This table collects calculated values of elastic constant C44 and Debye temperature for 7 crystals that contain yttrium. The calculations used r2SCAN as implemented in the unnamed code.

```
crystal            C44 (GPa)  elastic Debye temperature (K)
YSb (rock salt)         28.7                         279.76
Y4Se3 (R-3m)            47.3                         297.34
Y2C (R-3m)              13.3                         302.12
Y3ZnN (Pm-3m)           62.5                         413.59
YInN2 (P4/mmm)         117.8                         549.42
LaYGa2O6 (P4/mmm)      112.5                         602.96
YSc4N5 (I4/m)          162.1                         823.71
```

The Debye temperature ranges from 279.76 K for YSb to 823.71 K for YSc4N5. The elastic constant C44 broadly follows the Debye temperature. Y2C and YSb form an exception. The Debye temperature of Y2C (302.12 K) is higher than that of YSb (279.76 K). Even so, the elastic constant C44 of Y2C (13.3 GPa) is lower than that of YSb (28.7 GPa). Averaged over the 3 crystals that contain nitrogen, the Debye temperature is 595.57 K. For the remaining crystals the mean is 370.55 K.